Computed mean nearest-neighbour distance and formation energy of crystals of space group P3m1

The table lists mean nearest-neighbour distance and formation energy for 7 crystals of space group P3m1. All values were calculated with r2SCAN in VASP. These results do not tell us whether every crystal here can be made. Some of them exist only on paper.

\begin{tabular}{lrr}
\hline
crystal & mean nearest-neighbour distance (Å) & formation energy (eV/atom) \\
\hline
PdPtAsI & 2.6763 & -0.11 \\
CdHgTeS & 2.6510 & -0.41 \\
Al3In3Sb4P2 & 2.5736 & -0.30 \\
Al3In3Sb2N4 & 2.2279 & -0.16 \\
TiMo3CN3 & 2.1490 & -0.78 \\
Zr2Si3C5 & 1.9597 & -0.18 \\
Si2PbC3 & 1.9240 & 0.46 \\
\hline
\end{tabular}

The highest formation energy belongs to Si2PbC3. The lowest belongs to TiMo3CN3. Knowing the mean nearest-neighbour distance of a crystal here says little about its formation energy.